For this table we took 18 crystals that contain nickel and ran PBE+U calculations in VASP to get their maximum atomic spin moment, band gap on the k-point mesh and formation energy. Zero stands for any gap under 0.1 eV.

| crystal | structure | max. spin moment of an atom (μB) | gap on the k-point mesh (eV) | formation energy (eV/atom) |
|---|---|---|---|---|
| K3Ni2F7 | I4/mmm | 1.82 | 5.77 | −2.73 |
| Na2GaNiF7 | Imma | 1.84 | 4.66 | −2.85 |
| AlTl2NiF7 | Imma | 1.85 | 3.44 | −2.79 |
| HfNb2NiO8 | P2 | 1.80 | 2.91 | −2.99 |
| CoNiMo2O8 | C2/m | 2.72 | 2.44 | −1.82 |
| K2NiF5 | C2/m | 2.30 | 2.42 | −2.56 |
| NiSn2F6 | Cmce | 1.84 | 2.32 | −2.40 |
| RbCoNiF6 | Imma | 3.26 | 1.34 | −2.50 |
| K4V2NiO6 | C2/m | 1.73 | 1.27 | −1.75 |
| ZnCr3NiO8 | Cmc2_1 | 2.28 | 0.63 | −1.83 |
| CaNi2O4 | P2/c | 1.18 | 0.34 | −1.69 |
| TiNiBiO5 | P-1 | 1.37 | 0.14 | −2.06 |
| Gd5Ga11Ni6 | Cmmm | 6.92 | 0.00 | −0.58 |
| CdNiCuF6 | P-31c | 1.84 | 0.00 | −2.19 |
| Cr2NiCu3O6 | C2/m | 2.95 | 0.00 | −1.53 |
| Ba5Ni4CO13 | Pm | 1.58 | 0.00 | −2.08 |
| Nb2CdNi2O9 | Cmc2_1 | 1.53 | 0.00 | −1.98 |
| Gd2Ga12Ni | P4/nbm | 6.93 | 0.00 | −0.37 |

Looking down the formation energy column, Gd2Ga12Ni came out on top with −0.37 eV/atom, while HfNb2NiO8 was at the other end with −2.99 eV/atom. When we lined up band gap on the k-point mesh against formation energy, the crystals with a larger band gap on the k-point mesh mostly had a lower formation energy, though not in every case. One exception was K4V2NiO6 against CdNiCuF6. K4V2NiO6 had the larger band gap on the k-point mesh (1.27 eV against 0.00 eV), yet its formation energy was higher, −1.75 eV/atom against −2.19 eV/atom. Among the 3 crystals that contain gallium, the average formation energy was −1.27 eV/atom, against −2.19 eV/atom among all the others. Whether each of these crystals can be made was not something these calculations could answer, and some of them exist only on paper.